# Calculated electron affinity, ionisation energy and minimum direct gap for films with (11-20) faces

Calculated values of electron affinity, ionisation energy and minimum direct gap for 10 films with (11-20) faces follow. All runs used LDA in SIESTA. Crystal structures come from a prior relaxation with r2SCAN.

```
crystal	crystal structure	film	electron affinity (eV)	ionisation energy (eV)	minimum direct gap (eV)
YAlO3(11-20)	R-3c	10.5 Å	2.67	6.756	4.09
YH2Cl(11-20)	P6/mmm	15.2 Å	4.03	4.592	0.56
Mg3HgSe2S2(11-20)	P3m1	6.2 Å	3.70	5.906	2.20
MgZnCd3Te5(11-20)	R3m	6.8 Å	3.71	5.474	1.77
PbClF(11-20)	P6_3/mmc	8.5 Å	3.03	6.814	3.78
ScInCu2O4(11-20)	P-3m1	8.1 Å	4.14	4.733	0.68
CdHgSeS(11-20)	P3m1	6.4 Å	4.37	6.060	1.69
Al3GaInP5(11-20)	R3m	3.9 Å	3.74	5.858	2.15
K2PtC2(11-20)	P-3m1	7.6 Å	2.24	2.677	0.44
Si(11-20)	R-3	7.0 Å, H-capped	3.70	4.933	1.41
```

YAlO3(11-20) has the largest minimum direct gap in the table (4.09 eV), and K2PtC2(11-20) has the smallest (0.44 eV). Where the minimum direct gap is larger, the ionisation energy is mostly higher as well. Compare Al3GaInP5(11-20) and CdHgSeS(11-20): the minimum direct gap is 2.15 eV against 1.69 eV, the ionisation energy 5.858 eV against 6.060 eV, so Al3GaInP5(11-20) combines a larger minimum direct gap with an ionisation energy that is lower.